# Results for crystals that contain carbon: density and mean nearest-neighbour distance

The table below lists the density and mean nearest-neighbour distance of 16 crystals that contain carbon, calculated with PET-OMAD-S in UPET 0.3.1. The mean atomic mass in the table is not a calculated result but follows directly from the chemical formula.

```
crystal             mean atomic mass (u)  density (g/cm³)  mean nearest-neighbour distance (Å)
GePb2C (R3m)                      124.76             8.42                               2.4124
GeSn2C (Pmm2)                      80.52             6.16                               2.2309
Hf4Nb2CN5 (P-3m1)                  81.82            12.15                               2.2171
TaVC2 (P4/mmm)                     63.98            10.63                               2.1513
Zr2Si3Sn2C3 (P3m1)                 54.02             5.57                               2.1268
ScRh6Se2C2 (Pm)                    76.76             9.17                               2.1120
SiGe2C (P3m1)                      46.34             4.72                               2.1018
TaNb2CN2 (Pm)                      67.80             9.80                               2.0967
Ta3CN2 (Amm2)                      97.15            14.06                               2.0916
TaV2MoC4 (C2/m)                    53.35             9.14                               2.0747
Hf2WSiC4 (P3m1)                    77.12             9.46                               1.9999
Mg3B5C (Amm2)                      15.44             2.83                               1.9527
Si5C3 (Pmm2)                       22.06             2.86                               1.9397
Si5SnC6 (Cm)                       27.60             4.09                               1.8983
CdAgC12 (P6/mmm)                   26.03             3.00                               1.7164
SnCO4 (I-4)                        32.45             4.34                               1.4924
```

With 2.4124 Å, the mean nearest-neighbour distance of GePb2C is the largest in the table. That of SnCO4, 1.4924 Å, is the smallest. A crystal with a higher mean atomic mass usually also has a larger mean nearest-neighbour distance, with some exceptions. The comparison of Ta3CN2 with TaVC2 departs from the trend: the mean atomic mass is 97.15 u for Ta3CN2 and 63.98 u for TaVC2, but the mean nearest-neighbour distance is 2.0916 Å and 2.1513 Å, so Ta3CN2 has the smaller value. A further exception is Hf2WSiC4 against Zr2Si3Sn2C3: its mean atomic mass is higher (77.12 u against 54.02 u), yet its mean nearest-neighbour distance is smaller (1.9999 Å against 2.1268 Å).